Crystals of space group C2/c that contain carbon: calculated lattice parameter c and density

Calculations were carried out with GPAW at the PBE level for 11 crystals of space group C2/c that contain carbon. The lattice parameter c and density obtained are listed below.

```
crystal,c (Å),density (g/cm³)
HfTaVC3,5.461,11.206
Ta2NbC3,5.483,12.108
HfTaWC3,5.498,14.155
HfTaMoC3,5.501,11.988
ZrTaAlC3,5.513,8.106
ZrTa2C3,5.562,11.545
NaLiC2,6.144,1.495
CO2,7.326,3.065
Si5C3,7.412,2.828
SrC2,7.857,3.171
BaC2,8.354,3.777
```

The lattice parameter c and the density are found to change in opposite directions in most cases. Not every pair fits. For BaC2 the lattice parameter c is 8.354 Å and the density is 3.777 g/cm³. For NaLiC2 they are 6.144 Å and 1.495 g/cm³. The density of BaC2 is higher, although its lattice parameter c is larger. Among the crystals listed, the lattice parameter c is largest for BaC2, at 8.354 Å, and smallest for HfTaVC3, at 5.461 Å.